The table lists elastic constant C11, mean nearest-neighbour distance, band gap and bulk modulus for 6 crystals of space group R3m, calculated with PBEsol+D3 in SIESTA.

```
crystal  C11 (GPa)  mean nearest-neighbour distance (Å)  band gap (eV)  bulk modulus (GPa)
SiSnC2         345                                1.956          0.822               167.1
CdZnS2         111                                2.364          1.525                77.2
AlTlAsP        115                                2.439          0.298                64.8
MgCdS2          92                                2.461          2.027                62.4
MgCdSe2         78                                2.582          1.443                53.3
MgCdTe2         61                                2.782          1.482                41.5
```

On the whole, elastic constant C11 runs against mean nearest-neighbour distance: the larger the mean nearest-neighbour distance, the lower the elastic constant C11, with exceptions. AlTlAsP and CdZnS2 go against this: AlTlAsP has the larger mean nearest-neighbour distance (2.439 Å against 2.364 Å) but the higher elastic constant C11 (115 GPa against 111 GPa).

Band gaps calculated with PBEsol+D3 usually come out smaller than measured.